## Table of density of states near the Fermi level and formation energy: crystals that contain hafnium

Calculated with PBE in GPAW 26.7.0, the density of states near the Fermi level and formation energy of 9 crystals that contain hafnium are collected in the table below. The mean atomic mass is not a calculated result but follows from the formula.

```
crystal	structure	mean atomic mass (u)	DOS within 0.2 eV of the Fermi level (states/eV per atom)	formation energy (eV/atom)
HfMoS5	Pm	62.1	0.421	-0.5869
HfPt5	F-43m	192.3	0.553	-0.5112
BaSrHfTaO6	F-43m	68.0	0.206	-3.0519
HfMoCN	R3m	75.1	0.397	-0.7403
Zr4Hf3Pb	Pmm2	138.4	0.970	-0.0256
HfNb	CsCl type	135.7	1.984	0.1398
ZrHfCN	R3m	73.9	0.245	-1.4004
HfVN2	P-6m2	64.4	0.465	-1.1687
HfNbPb2O6	P4/mmm	78.2	0.390	-2.2078
```

In most pairs, the crystal with the higher formation energy also has the higher density of states near the Fermi level. Compare HfMoS5 with HfVN2: the formation energy is -0.5869 eV/atom against -1.1687 eV/atom, while the density of states near the Fermi level is 0.421 states/eV per atom against 0.465 states/eV per atom, so HfMoS5 has the lower density of states near the Fermi level despite the higher formation energy. At 1.984 states/eV per atom, the density of states near the Fermi level of HfNb is the highest in the set, and at 0.206 states/eV per atom, that of BaSrHfTaO6 is the lowest.